r2SCAN calculations in the unnamed plane-wave code gave the change in volume per atom and distance to the site's neighbours listed here for 13 platinum-doped crystals.

| crystal | crystal structure | defect | change in volume (%) | mean distance to neighbours (Å) |
|---|---|---|---|---|
| Ge | diamond | Pt-doped, cell of 32 atoms | 0.0 | 2.41 |
| TiN | rock salt | Pt-doped, cell of 54 atoms | 1.0 | 2.22 |
| ThPd | Pnma | Pt-doped, cell of 32 atoms | 0.0 | 3.05 |
| Si3N4 | P6_3/m | Pt-doped, cell of 42 atoms | 1.4 | 2.00 |
| Al4NiRu3 | Im-3m | Pt-doped, cell of 32 atoms | 0.9 | 2.61 |
| MoP | WC type | Pt-doped, cell of 36 atoms | 0.6 | 2.51 |
| Cr3Rh | Pm-3n | Pt-doped, cell of 32 atoms | 0.4 | 2.60 |
| In3Pd2 | P-3m1 | Pt-doped, cell of 30 atoms | 0.0 | 2.90 |
| Cu2ZnSnS4 | I-42m | Pt-doped, cell of 32 atoms | 0.2 | 2.35 |
| Ga5Ni | I4/mcm | Pt-doped, cell of 24 atoms | 2.3 | 2.65 |
| NiCu2 | fluorite | Pt-doped, cell of 24 atoms | 2.4 | 2.47 |
| In2Ni3Se2 | R-3m | Pt-doped, cell of 28 atoms | 1.5 | 2.43 |
| ZnS | wurtzite | Pt-doped, cell of 36 atoms | 0.2 | 2.39 |

Pt-doped Ge and Pt-doped In2Ni3Se2 have nearly the same distance to the site's neighbours (2.41 Å, 2.43 Å) but clearly different changes in volume per atom (0.0 %, 1.5 %). Sorting by distance to the site's neighbours gives no clear order in change in volume per atom. The 4 crystals that contain nickel average 1.8 % in change in volume per atom, the others 0.4 %.